Computed ionisation energy and surface energy of selected films that contain fluorine

The table below gives the ionisation energy and surface energy of 10 films that contain fluorine, all calculated with WC in SIESTA 5.4.2.

<table>
<tr><th>crystal</th><th>crystal structure</th><th>film</th><th>ionisation energy (eV)</th><th>surface energy (J/m²)</th></tr>
<tr><td>SrF2(311)</td><td>fluorite</td><td>10.4 Å</td><td>6.6</td><td>0.98</td></tr>
<tr><td>LaOF(11-20)</td><td>R-3m</td><td>4.0 Å</td><td>4.9</td><td>0.88</td></tr>
<tr><td>Na2LiF3(10-10)</td><td>P-3m1</td><td>11.0 Å</td><td>6.3</td><td>0.81</td></tr>
<tr><td>ZnSnF6(10-10)</td><td>R-3</td><td>7.6 Å</td><td>8.0</td><td>0.77</td></tr>
<tr><td>ZnF2(110)</td><td>rutile</td><td>6.7 Å</td><td>8.6</td><td>0.50</td></tr>
<tr><td>BaF2(111)</td><td>fluorite</td><td>10.9 Å</td><td>6.9</td><td>0.37</td></tr>
<tr><td>CaHgI2F2(11-20)</td><td>R-3m</td><td>5.9 Å</td><td>5.7</td><td>0.29</td></tr>
<tr><td>LuF3(11-20)</td><td>P-3m1</td><td>3.9 Å</td><td>9.0</td><td>0.27</td></tr>
<tr><td>LiAgF2(110)</td><td>Pmn2_1</td><td>8.5 Å</td><td>6.4</td><td>0.25</td></tr>
<tr><td>Cs4PF(100)</td><td>Pmn2_1</td><td>5.7 Å</td><td>0.5</td><td>0.19</td></tr>
</table>

Of the crystals listed, SrF2(311) has the highest surface energy, at 0.98 J/m², and Cs4PF(100) the lowest, at 0.19 J/m². The values give no sign of a systematic link between the surface energy and the ionisation energy.